I calculated the formation energies of 13 crystals of space group Fm-3m that contain tungsten with PBEsol, using ABINIT, and collected the results in the following table. The mean atomic mass in the table was not a result of the calculations but followed directly from the formula of each crystal.

\begin{tabular}{lrr}
\hline
crystal & mean atomic mass (u) & formation energy (eV/atom) \\
\hline
Sr2CaWO6 & 49.52 & -2.825 \\
Ba2ZnWO6 & 61.99 & -2.536 \\
Sr2ZnWO6 & 52.05 & -2.534 \\
Li3WF6 & 31.86 & -2.144 \\
Li3WCl6 & 41.74 & -1.073 \\
Li3WBr6 & 68.41 & -0.827 \\
TaW3 & 183.12 & -0.091 \\
Nb3W & 115.64 & -0.032 \\
W3Mo & 161.87 & -0.007 \\
AlW3 & 144.63 & 0.157 \\
NiW3 & 152.55 & 0.264 \\
Au3W & 193.69 & 0.507 \\
AuW3 & 187.12 & 0.543 \\
\hline
\end{tabular}

When the crystals were compared, those with a higher formation energy mostly also had a higher mean atomic mass. The trend was broken by Li3WCl6 and Ba2ZnWO6: although the formation energy of Li3WCl6 (−1.073 eV/atom) was higher than that of Ba2ZnWO6 (−2.536 eV/atom), its mean atomic mass (41.74 u) was lower than that of Ba2ZnWO6 (61.99 u). The formation energy increased steadily along the series Li3WF6 −2.144 eV/atom, Li3WCl6 −1.073 eV/atom, Li3WBr6 −0.827 eV/atom, in which one element moved down its group.